I calculated the change in volume per atom and distance to the site's neighbours of 13 indium-doped crystals with PET-OMat-S, running UPET 0.3.1, and set out the values in the table below.

| crystal | crystal structure | defect | change in volume (%) | mean distance to neighbours (Å) |
|---|---|---|---|---|
| GaAl3N4 | P3m1 | In-doped, cell of 32 atoms | 2.202 | 2.0999 |
| AlCo | P4/mmm | In-doped, −2% biaxial strain in the (001) plane, cell of 32 atoms | 1.789 | 2.5363 |
| Pd | fcc | In-doped, cell of 27 atoms | 1.041 | 2.8060 |
| Si4GeC3 | P-43m | In-doped, cell of 32 atoms | 2.552 | 2.3130 |
| CdPtF6 | R-3 | In-doped, cell of 32 atoms | −1.160 | 2.1517 |
| TaC | rock salt | In-doped, cell of 54 atoms | 0.824 | 2.3004 |
| ZnAg2 | I4/mmm | In-doped, cell of 27 atoms | 1.994 | 2.9087 |
| AlAgTe2 | I-42d | In-doped, cell of 40 atoms | 1.071 | 2.8370 |
| GeO2 | P4_2/mnm | In-doped, cell of 24 atoms | 5.223 | 2.1034 |
| LiPd3 | Cu3Au type | In-doped, cell of 32 atoms | 2.100 | 2.8057 |
| TiNiO3 | R-3 | In-doped, cell of 40 atoms | 1.752 | 2.1851 |
| ZnCd3Se4 | P-43m | In-doped, cell of 32 atoms | 2.014 | 2.6637 |
| Mg2SnO4 | spinel | In-doped, cell of 28 atoms | 1.309 | 2.0758 |

The distance to the site's neighbours ranges from 2.0758 Å for In-doped Mg2SnO4 to 2.9087 Å for In-doped ZnAg2. The distance to the site's neighbours gives little indication of the change in volume per atom here. The two do not appear to be related in any clear way. Although the distance to the site's neighbours of In-doped GeO2 (2.1034 Å) is close to that of In-doped Mg2SnO4 (2.0758 Å), their changes in volume per atom differ markedly, at 5.223 % and 1.309 %. Averaged over the 3 crystals that contain oxygen, the distance to the site's neighbours is 2.1214 Å. For the remaining crystals the mean is 2.5422 Å.